### Calculation record: maximum zone-centre phonon frequency without LO shift and shear modulus of crystals of space group I4/mmm

This table contains 11 crystals of space group I4/mmm. For each, the maximum zone-centre phonon frequency without LO shift and shear modulus were calculated with SevenNet-0 in SevenNet.

```
crystal    max. phonon at Γ, no LO shift (cm⁻¹)  shear modulus (GPa)
Cd3Br4F2                                  422.6                  8.0
CaLaBi                                    129.0                 12.6
Cd4Ag5                                    121.6                 13.1
Nb2Se5                                    310.9                 14.8
Sc2SeO2                                   534.6                 21.0
Ba3Y2O5F2                                 643.9                 37.2
SrCaCo2O4                                 399.3                 39.1
CoNi2Pd                                   249.1                 54.5
Hf4CN2                                    597.4                 84.2
Y4AlN5                                    758.2                 94.6
Hf2TiC3                                   667.7                151.1
```

Ordering the crystals by maximum zone-centre phonon frequency without LO shift shows that the shear modulus is generally higher where the maximum zone-centre phonon frequency without LO shift is higher. Compared with CoNi2Pd, Cd3Br4F2 has a higher maximum zone-centre phonon frequency without LO shift (422.6 cm⁻¹ against 249.1 cm⁻¹) but a shear modulus that is lower (8.0 GPa against 54.5 GPa). This pair runs against the tendency. The maximum zone-centre phonon frequency without LO shift ranges from 121.6 cm⁻¹ for Cd4Ag5 to 758.2 cm⁻¹ for Y4AlN5.